# Change in volume per atom, substitution energy and distance to the site's neighbours of chlorine-doped crystals

In this exercise we look at 17 chlorine-doped crystals. For each one, the change in volume per atom, substitution energy and distance to the site's neighbours were calculated with r2SCAN, using the unnamed code.

<table>
<tr><th>crystal</th><th>crystal structure</th><th>defect</th><th>change in volume (%)</th><th>substitution energy (eV)</th><th>mean distance to neighbours (Å)</th></tr>
<tr><td>PbSe</td><td>rock salt</td><td>Cl-doped, cell of 32 atoms</td><td>0.31</td><td>−0.14</td><td>3.185</td></tr>
<tr><td>Cd3Hg3Te4Se2</td><td>Cm</td><td>Cl-doped, cell of 24 atoms</td><td>2.72</td><td>0.17</td><td>3.024</td></tr>
<tr><td>CdHg2Se2S</td><td>Cmc2_1</td><td>Cl-doped, cell of 36 atoms</td><td>2.03</td><td>−0.20</td><td>2.895</td></tr>
<tr><td>CdCu2SiS4</td><td>Pmn2_1</td><td>Cl-doped, cell of 32 atoms</td><td>3.09</td><td>1.81</td><td>2.876</td></tr>
<tr><td>InCuSe2</td><td>I-42d</td><td>Cl-doped, cell of 32 atoms</td><td>1.73</td><td>0.72</td><td>2.822</td></tr>
<tr><td>ZnHgS2</td><td>P6_3mc</td><td>Cl-doped, cell of 32 atoms</td><td>2.74</td><td>0.69</td><td>2.784</td></tr>
<tr><td>Ga2CuAsSe2</td><td>I-4m2</td><td>Cl-doped, cell of 30 atoms</td><td>1.72</td><td>0.93</td><td>2.692</td></tr>
<tr><td>Mg2ZnCd2S5</td><td>Imm2</td><td>Cl-doped, cell of 30 atoms</td><td>2.01</td><td>1.32</td><td>2.683</td></tr>
<tr><td>PbO2</td><td>Pa-3</td><td>Cl-doped, cell of 24 atoms</td><td>5.39</td><td>1.06</td><td>2.608</td></tr>
<tr><td>Zr2CN</td><td>R-3m</td><td>Cl-doped, cell of 32 atoms</td><td>2.26</td><td>1.23</td><td>2.540</td></tr>
<tr><td>Na2SO4</td><td>Fddd</td><td>Cl-doped, cell of 28 atoms</td><td>10.63</td><td>3.03</td><td>2.526</td></tr>
<tr><td>MnO</td><td>R-3m</td><td>Cl-doped, cell of 28 atoms</td><td>4.70</td><td>4.36</td><td>2.490</td></tr>
<tr><td>OsS2</td><td>Pa-3</td><td>Cl-doped, cell of 48 atoms</td><td>0.45</td><td>1.29</td><td>2.449</td></tr>
<tr><td>Ga13Ge2</td><td>R-3m</td><td>Cl-doped, cell of 30 atoms</td><td>0.63</td><td>−1.16</td><td>2.392</td></tr>
<tr><td>MgCr2O4</td><td>I4_1/amd</td><td>Cl-doped, cell of 28 atoms</td><td>4.11</td><td>4.77</td><td>2.367</td></tr>
<tr><td>WMoN2</td><td>P6_3/mmc</td><td>Cl-doped, cell of 32 atoms</td><td>3.18</td><td>5.00</td><td>2.360</td></tr>
<tr><td>LuScAl2O6</td><td>P-3m1</td><td>Cl-doped, cell of 30 atoms</td><td>4.41</td><td>6.06</td><td>2.188</td></tr>
</table>

Here the two properties run against each other: where the substitution energy is higher, the distance to the site's neighbours is usually smaller. A departure from this is found for Cl-doped CdCu2SiS4 and Cl-doped Ga13Ge2. Although the substitution energy of Cl-doped CdCu2SiS4 is higher (1.81 eV versus −1.16 eV), its distance to the site's neighbours is larger (2.876 Å versus 2.392 Å). Of all the crystals listed, Cl-doped LuScAl2O6 has the highest substitution energy, 6.06 eV, while Cl-doped Ga13Ge2 has the lowest, −1.16 eV.